# Calculated band gap and effective electron mass of crystals that contain silicon

Table below has 14 crystals that contain silicon. Columns: band gap and effective electron mass. All values calculated with PBE in VASP.

| crystal | structure | band gap (eV) | electron mass (mₑ) |
|---|---|---|---|
| SiO2 | Cc | 5.546 | 0.55 |
| SiO2 | Pbcn | 5.251 | 0.39 |
| YScSi2O7 | C2/m | 4.517 | 2.22 |
| LiAlSiGeO6 | C2 | 4.041 | 0.47 |
| Si3GeO8 | C2/m | 3.548 | 0.42 |
| BaSi6N8 | Imm2 | 3.261 | 1.02 |
| Li2Ga2SiGe3O12 | P1 | 3.071 | 0.37 |
| SnSiO4 | P-42_1m | 1.732 | 0.26 |
| SiGe2SnS8 | C2 | 1.624 | 0.51 |
| Mg14SiGeN12 | I222 | 1.502 | 0.20 |
| HfTiSi8C10 | Cm | 1.026 | 0.39 |
| Ag4SiCO6 | C2 | 0.735 | 0.56 |
| HgSiO3 | C2/m | 0.404 | 0.20 |
| WSiGeS6 | P2 | 0.356 | 0.65 |

In this table, effective electron mass does not track band gap in any visible way.